Work function and density of states near the Fermi level of films that contain silicon

The table below lists the work function and density of states near the Fermi level of 15 films that contain silicon. I calculated all values with PBE in CP2K. All calculations start from structures relaxed with another method, LDA.

```
crystal,crystal structure,film,work function (eV),DOS within 0.2 eV of the Fermi level (states/eV per atom)
Si2GeC(11-20),P3m1,5.1 Å,4.70,0.2
NiSi2(111),fluorite,12.4 Å,4.58,0.3
NiPdSiGe(010),Pmc2_1,17.7 Å,4.28,0.4
HfSi(100),Pnma,6.8 Å,2.82,0.5
WSiGe(010),Cmmm,8.0 Å,4.43,0.5
PdSi(001),Pnma,9.1 Å,4.66,0.5
Si4GeC(010),Imm2,5.4 Å,4.79,0.5
PdPtSi2(010),Pmc2_1,11.9 Å,4.84,0.5
HfTiSi3Ge(100),C2,4.3 Å,4.19,0.5
ZrTiSi4(001),–,"8 Å, Zr at the surface",3.50,0.5
MoSiGe(100),Pmn2_1,5.0 Å,4.67,0.6
TiWSi4(110),F222,6.0 Å,4.39,0.6
Ti4Si3C(001),–,"10 Å, C at the surface",3.16,0.7
Ta2Si(101),I4/mcm,9.7 Å,4.11,0.8
TiVCo2Si2(010),P2_1/m,5.4 Å,4.73,1.2
```

No crystal in the table has a work function above that of PdPtSi2(010) (4.84 eV) or below that of HfSi(100) (2.82 eV). The work function and density of states near the Fermi level columns show no clear relation to each other. A similar work function does not guarantee a similar density of states near the Fermi level. For PdSi(001) I get 4.66 eV and 0.5 states/eV per atom, for TiVCo2Si2(010) 4.73 eV and 1.2 states/eV per atom.